With HSE06@PBE in GPAW, the electron affinity and ionisation energy were calculated for 17 films that contain antimony. The results are listed in the table. Before these calculations, the structures had been relaxed with PBE.

| crystal | crystal structure | film | electron affinity (eV) | ionisation energy (eV) |
|---|---|---|---|---|
| Li2NbSbO6(11-20) | R-3 | 10.4 Å | 4.55 | 8.5 |
| PbSb2O6(11-20) | P-31m | 5.4 Å | 4.11 | 8.1 |
| Ge15Sb2N18(0001) | – | 8 Å, Sb at the surface | 4.35 | 5.7 |
| MgSiSb2(010) | Pna2_1 | 4.5 Å | 3.98 | 5.4 |
| Al2InSb3(11-20) | P3m1 | 4.5 Å | 3.46 | 5.3 |
| InAlSb2(11-20) | R3m | 4.5 Å | 3.53 | 5.3 |
| Al2GaSb2As(11-20) | P3m1 | 6.4 Å | 4.57 | 5.3 |
| Al4Ga6Sb5P5(11-20) | – | 9 Å, P at the surface | 4.30 | 5.3 |
| AlGa2SbAs2(100) | I-4m2 | 8.4 Å | 3.72 | 5.1 |
| Al4Ga6Sb5As5(11-20) | – | 9 Å, As at the surface | 3.93 | 5.1 |
| Al10Ga5Sb6As9(100) | – | 10 Å, Sb at the surface | 4.06 | 5.0 |
| GaAlSb2(010) | Cm | 8.8 Å | 3.73 | 5.0 |
| CaMg2Sb2(0001) | P-3m1 | 7.6 Å | 2.14 | 4.4 |
| BaCdSbF(100) | P4/nmm | 4.6 Å | 2.81 | 4.0 |
| NaSb(001) | P2_1/c | 5.6 Å | 2.27 | 3.9 |
| Na3Li3Sb2(11-20) | P3m1 | 10.1 Å | 2.46 | 3.7 |
| KMgSb(100) | P4/nmm | 4.8 Å | 1.85 | 3.5 |

Crystals with a higher ionisation energy mostly have a larger electron affinity as well. This is a tendency, not a strict rule. One exception is Al2InSb3(11-20) compared with Al10Ga5Sb6As9(100): Al2InSb3(11-20) has the higher ionisation energy of the two (5.3 eV against 5.0 eV), yet its electron affinity is smaller (3.46 eV against 4.06 eV).

PbSb2O6(11-20) and Al2GaSb2As(11-20) form a further exception. Ionisation energy: 8.1 eV for PbSb2O6(11-20), 5.3 eV for Al2GaSb2As(11-20). So the higher ionisation energy belongs to PbSb2O6(11-20). Electron affinity: 4.11 eV for PbSb2O6(11-20), 4.57 eV for Al2GaSb2As(11-20). Against the tendency, the electron affinity of PbSb2O6(11-20) is smaller. At the top of the range in electron affinity stands Al2GaSb2As(11-20), with 4.57 eV. At the bottom stands KMgSb(100), with 1.85 eV. If only the 3 crystals that contain magnesium are taken, the mean electron affinity is 2.66 eV. For the others, the mean is 3.70 eV.